The calculations used SevenNet-0+D3(BJ) as implemented in SevenNet. They were carried out for 16 crystals of space group R-3 that contain oxygen. The table gives the resulting formation energy and volume per atom. The mean atomic mass depends only on the formula. It is not an output of the calculations.

```
crystal    formation energy (eV/atom)  volume per atom (Å³)  mean atomic mass (u)
Li8GeO6                         −2.02                 7.938                    15
Li8SnO6                         −2.02                 8.648                    18
Al2O3                           −3.06                 8.975                    20
Li8PbO6                         −1.83                 9.022                    24
Al3GaO6                         −2.83                 8.904                    25
Sc4Ti3O12                       −3.37                10.724                    27
LiNbO3                          −2.51                11.223                    30
NaNbO3                          −2.48                12.991                    33
KNbO3                           −2.49                15.391                    36
MgSnO3                          −2.23                11.469                    38
La2ScAlO6                       −3.55                12.038                    45
LiTaO3                          −2.74                11.115                    47
LiTa2CuO6                       −2.41                10.923                    53
La2LuAlO6                       −3.53                12.663                    58
Ba2LaTaO6                       −3.22                16.288                    69
InBiO3                          −1.48                14.520                    74
```

- The volume per atom ranges from 7.938 Å³ for Li8GeO6 to 16.288 Å³ for Ba2LaTaO6.
- The volume per atom and the mean atomic mass tend to rise together. This holds for most, though not necessarily all, entries.
- NaNbO3 does not fit this pattern when set beside LiTa2CuO6. Its volume per atom is larger, 12.991 Å³ against 10.923 Å³. Its mean atomic mass is lower, 33 u against 53 u.
- Taken together, the 3 crystals that contain lanthanum average 13.663 Å³ in volume per atom. The remaining crystals average 10.911 Å³.

Not every crystal listed has necessarily been made. Some exist only on paper. Calculations of this kind cannot decide the question.